The following table presents calculated values of the maximum zone-centre phonon frequency without LO shift and mean nearest-neighbour distance for 13 crystals of three elements. The calculations were performed in CP2K 2026.2 with PBEsol.

```
crystal	structure	max. phonon at Γ, no LO shift (cm⁻¹)	mean nearest-neighbour distance (Å)
Tl3IBr2	P-6m2	107.6	3.3204
TlAgI2	I4/mcm	137.5	3.0363
Sn4Se3S	Pm-3m	98.3	2.9880
La3YN	Pm-3m	253.4	2.8138
SrAlSi	P-6m2	433.3	2.7666
Au2IBr	R3m	153.3	2.6632
Y3InC	Pm-3m	300.4	2.6438
LiAl2Pt	Heusler	426.8	2.6238
IrMoSi	half-Heusler	304.3	2.5183
Al4As3P	P-43m	388.9	2.4284
Si6GeSn	P-42m	462.5	2.4164
BaTiO3	P4mm	545.1	2.0919
YGaN2	P-4m2	600.3	2.0741
```

On the whole, the mean nearest-neighbour distance is smaller where the maximum zone-centre phonon frequency without LO shift is higher. SrAlSi departs from this tendency: its maximum zone-centre phonon frequency without LO shift is higher than that of IrMoSi (433.3 cm⁻¹ against 304.3 cm⁻¹), yet its mean nearest-neighbour distance is larger (2.7666 Å against 2.5183 Å). Among these crystals, the maximum zone-centre phonon frequency without LO shift is highest for YGaN2 (600.3 cm⁻¹) and lowest for Sn4Se3S (98.3 cm⁻¹).